## Calculated densities of states near the Fermi level for crystals that contain iridium

The values below were calculated, not measured. They cover densities of states near the Fermi level for 17 crystals that contain iridium and were obtained with PBE in CP2K. Unlike the other columns, the mean atomic mass followed directly from the formula.

| crystal | structure | mean atomic mass (u) | DOS within 0.2 eV of the Fermi level (states/eV per atom) |
|---|---|---|---|
| Ni2IrSi6 | Immm | 53.12 | 0.17 |
| CoIrSi4 | P4/mmm | 60.58 | 0.35 |
| CoIrSi4 | R-3m | 60.58 | 0.36 |
| Ti2PtIrSi4 | Pm | 74.42 | 0.46 |
| PtIrSi4 | P4/mmm | 83.27 | 0.20 |
| CoIrSiGe | Pmn2_1 | 87.97 | 0.68 |
| TaNiIr2Si4 | Pm | 92.05 | 0.43 |
| Ni2Ir2SiGe | P-6m2 | 100.42 | 0.51 |
| ZnIr2Si2 | P-3m1 | 101.20 | 0.32 |
| IrMoSi | half-Heusler | 105.42 | 0.73 |
| IrSi | Pnma | 110.15 | 0.42 |
| Al4Pt3Ir | Pm | 110.67 | 0.35 |
| AlPd2Ir2As | P4mm | 116.53 | 0.57 |
| MnIr3N | Pm-3m | 129.12 | 0.82 |
| Ir2Si | P6_3/mmc | 137.51 | 0.49 |
| ScZrIr4 | F-43m | 150.84 | 0.70 |
| PtIr | WC type | 193.65 | 1.76 |

In density of states near the Fermi level, the table spanned 0.17 states/eV per atom (Ni2IrSi6) to 1.76 states/eV per atom (PtIr). On the whole, a higher mean atomic mass went with a higher density of states near the Fermi level in this table.

Against this tendency, Al4Pt3Ir had a higher mean atomic mass than CoIrSiGe (110.67 u and 87.97 u) but a lower density of states near the Fermi level (0.35 states/eV per atom and 0.68 states/eV per atom). A further case was recorded for ZnIr2Si2 and Ti2PtIrSi4. Of the two, ZnIr2Si2 had the higher mean atomic mass, at 101.20 u against 74.42 u. Its density of states near the Fermi level, however, was lower: 0.32 states/eV per atom for ZnIr2Si2 against 0.46 states/eV per atom for Ti2PtIrSi4. Averaged over the 12 crystals that contain silicon, the density of states near the Fermi level was 0.43 states/eV per atom. For the rest it was 0.84 states/eV per atom.